We calculated c-axis product of resistivity and mean free path, Drude plasma energy and volume per atom for 6 crystals that contain chromium. The runs used PBEsol in Quantum ESPRESSO. Results are in the table.

| crystal | c-axis product of resistivity and mean free path (×10⁻¹⁶ Ω m²) | Drude plasma energy (eV) | volume per atom (Å³) |
|---|---|---|---|
| CrP2 (P6/mmm) | 5.2 | 7.8 | 12.57 |
| VCr (P4/mmm) | 8.3 | 6.5 | 11.95 |
| VCr (P4/nmm) | 6.1 | 7.2 | 11.93 |
| CrWCN (P3m1) | 7.8 | 4.7 | 9.15 |
| TiCrCN (R3m) | 8.0 | 4.7 | 8.96 |
| CrB2 (P6/mmm) | 4.2 | 5.7 | 7.35 |

Crystals with a larger volume per atom mostly have a higher Drude plasma energy as well. CrWCN and CrB2 do not fit. With 9.15 Å³ against 7.35 Å³, CrWCN has the larger volume per atom. Its Drude plasma energy, 4.7 eV, is nonetheless lower than that of CrB2, 5.7 eV.